Density and volume per atom of crystals of space group C222: calculated values

I calculated the density and volume per atom of 14 crystals of space group C222 with r2SCAN, using GPAW, and the values are collected below.

| crystal | density (g/cm³) | volume per atom (Å³) |
|---|---|---|
| WMo2Si6 | 7.509 | 13.37 |
| HfW2Si6 | 9.269 | 14.23 |
| TiTa3Si8 | 7.823 | 14.42 |
| Ti2Si3Ge | 4.835 | 14.46 |
| Ti2PdSi3 | 5.450 | 14.54 |
| Al8Cu3Ir | 5.583 | 14.84 |
| TiV2WGe8 | 8.403 | 15.06 |
| V2Cl | 5.011 | 15.17 |
| Hf3TaSi8 | 8.332 | 15.63 |
| Al8CuAg3 | 4.990 | 16.72 |
| AuPdSn8 | 8.417 | 24.72 |
| GaInSb2 | 7.009 | 25.35 |
| Sn5Pb3 | 8.654 | 29.15 |
| Hg6Te4SeS | 7.681 | 32.88 |

Knowing the volume per atom of a crystal here says little about its density. Throughout, density means mean atomic mass over volume per atom. In u and Å³, the factor 1.6605 converts the result to g/cm³.